## Bulk modulus, density of states near the Fermi level and Debye temperature of crystals that contain gallium

The table gives calculated bulk modulus, density of states near the Fermi level and Debye temperature for 8 crystals that contain gallium. The calculations were done in VASP 6.6.1 at the r2SCAN level.

```
crystal	structure	bulk modulus (GPa)	DOS within 0.2 eV of the Fermi level (states/eV per atom)	elastic Debye temperature (K)
AlGaO3	cubic perovskite	194	0.4	606.64
Ga2SbAs	P3m1	59	0.0	294.50
AlGaRu2	Heusler	226	0.8	487.29
Cr2Ga	I4/mmm	211	0.8	536.43
GaP	rock salt	99	0.5	363.99
Zr3Ga	Cu3Au type	105	0.7	347.26
Al4GaCo5	P4/mmm	200	0.4	636.15
MgGa3	Cu3Au type	56	0.3	206.69
```

Looking at the bulk modulus, the two ends are AlGaRu2 (226 GPa) and MgGa3 (56 GPa). In general, the density of states near the Fermi level and the bulk modulus go up together, although not in every case. This does not hold for Zr3Ga and Al4GaCo5, though: the density of states near the Fermi level of Zr3Ga is higher (0.7 states/eV per atom compared with 0.4 states/eV per atom), yet its bulk modulus is lower than that of Al4GaCo5 (105 GPa compared with 200 GPa). On average, the bulk modulus is 207 GPa for the 3 crystals that contain aluminium and 106 GPa for the rest.